The table below gives the density and degree of spin polarisation near the Fermi level of 11 crystals that contain vanadium, calculated with PBE in VASP 6.6.1.

| crystal | structure | density (g/cm³) | degree of spin polarisation (%) |
|---|---|---|---|
| VSi4SnC4 | P3m1 | 4.18 | 0.20 |
| CaVO3 | cubic perovskite | 4.19 | 13.87 |
| TiNbVN3 | Imm2 | 6.61 | 14.44 |
| HfTiVN3 | Imm2 | 8.68 | 15.33 |
| VCrCN | R3m | 6.04 | 34.24 |
| HfVGe2 | R-3m | 8.68 | 35.01 |
| Mg2VMnO6 | P4/mmm | 3.99 | 36.14 |
| VPd3 | Cu3Au type | 10.39 | 87.67 |
| V2Te3 | R-3 | 6.44 | 89.35 |
| VCrO3 | R-3 | 5.05 | 99.86 |
| Rb4VS4 | P-43m | 2.87 | 100.00 |

Knowing the density of a crystal here says little about its degree of spin polarisation near the Fermi level. On average, the degree of spin polarisation near the Fermi level is 21.34 % for the 3 crystals that contain nitrogen, and 57.76 % for the rest.